Films that contain phosphorus compared by ionisation energy and band gap

I run RPBE calculations in SIESTA for 6 films that contain phosphorus, and the table shows the resulting ionisation energy and band gap.

```
crystal        crystal structure    film  ionisation energy (eV)  band gap (eV)
ZnP2O6(001)                 C2/c   7.1 Å                   6.447           1.95
GaAlP2(11-20)                R3m   5.8 Å                   5.423           0.62
Al2PN(11-20)                 R3m   6.9 Å                   5.122           1.43
In3AsP2(010)                Imm2   6.4 Å                   4.887           0.73
InBP2(11-20)                 R3m   7.4 Å                   4.765           0.67
Ga3SbP2(010)                Imm2  18.2 Å                   4.394           0.60
```

The band gap ranges from 0.60 eV for Ga3SbP2(010) up to 1.95 eV for ZnP2O6(001). I see a tendency for the ionisation energy to be higher in crystals whose band gap is larger. In3AsP2(010) and GaAlP2(11-20) go against this: In3AsP2(010) has the larger band gap (0.73 eV against 0.62 eV), yet its ionisation energy is lower, 4.887 eV against 5.423 eV.